# Maximum atomic spin moment, mean nearest-neighbour distance and density of states near the Fermi level computed for crystals that contain iron

We calculate the maximum atomic spin moment, mean nearest-neighbour distance and density of states near the Fermi level of 12 crystals that contain iron with PBEsol in VASP 6.6.1, and the following table reports the results.

```
crystal      structure  max. spin moment of an atom (μB)  mean nearest-neighbour distance (Å)  DOS within 0.2 eV of the Fermi level (states/eV per atom)
FeCuBC            Amm2                             1.000                               1.8358                                                      0.581
NaLaTaFeO6       F-43m                             0.904                               2.0526                                                      0.378
FeCu2GeS4        I-42m                             2.980                               2.2585                                                      0.323
Al3Fe5            Cmmm                             2.007                               2.4183                                                      0.967
FeCoPd            Pmm2                             2.928                               2.4762                                                      0.716
Fe2Ni5Pt        P4/mmm                             2.917                               2.4774                                                      0.806
Fe2Co5Pt3         P3m1                             2.522                               2.4850                                                      1.154
Fe5Cu3            R-3m                             2.480                               2.4984                                                      0.988
FeNi6Pt          Fm-3m                             2.966                               2.5107                                                      1.147
Fe2Pb         P6_3/mmc                             2.627                               2.5968                                                      0.968
YHfFe4           F-43m                             1.761                               2.6088                                                      0.728
Fe3Ag       Cu3Au type                             2.506                               2.6107                                                      0.988
```

The mean nearest-neighbour distance spans a range from 1.8358 Å for FeCuBC to 2.6107 Å for Fe3Ag. As a rule, though not without exception, the crystals with the higher density of states near the Fermi level also show the larger mean nearest-neighbour distance.

Compare Fe2Co5Pt3 with YHfFe4. The density of states near the Fermi level of Fe2Co5Pt3 is higher (1.154 states/eV per atom against 0.728 states/eV per atom), while its mean nearest-neighbour distance is smaller (2.4850 Å against 2.6088 Å). FeCuBC and FeCu2GeS4 form a further exception. FeCuBC has the higher density of states near the Fermi level (0.581 states/eV per atom against 0.323 states/eV per atom), but its mean nearest-neighbour distance of 1.8358 Å is smaller than the 2.2585 Å of FeCu2GeS4.